The following table holds the minimum direct gaps of 9 crystals that contain oxygen. The values come from calculations in VASP with HSE06. All calculations start from structures relaxed earlier with PBE. Unlike the other columns, the mean atomic mass comes directly from the formula.

\begin{tabular}{lrrr}
\hline
crystal & structure & mean atomic mass (u) & minimum direct gap (eV) \\
\hline
HfTi3O8 & Immm & 37.5 & 3.542 \\
SrHfO3 & Imma & 62.8 & 5.633 \\
Cu3AgO2 & R-3m & 55.1 & 1.943 \\
SiGeSn2O8 & Cmmm & 38.8 & 2.851 \\
Ti2SnPb3O9 & P4/mmm & 65.3 & 2.983 \\
TaNbO5 & Cmcm & 50.6 & 2.687 \\
W2MoO9 & P-3m1 & 50.6 & 1.387 \\
LaScO3 & P3m1 & 46.4 & 5.269 \\
TaNbV2O10 & Amm2 & 38.3 & 2.996 \\
\hline
\end{tabular}

The minimum direct gap is largest for SrHfO3, at 5.633 eV, and smallest for W2MoO9, at 1.387 eV. The mean atomic mass and the minimum direct gap appear unrelated in these data.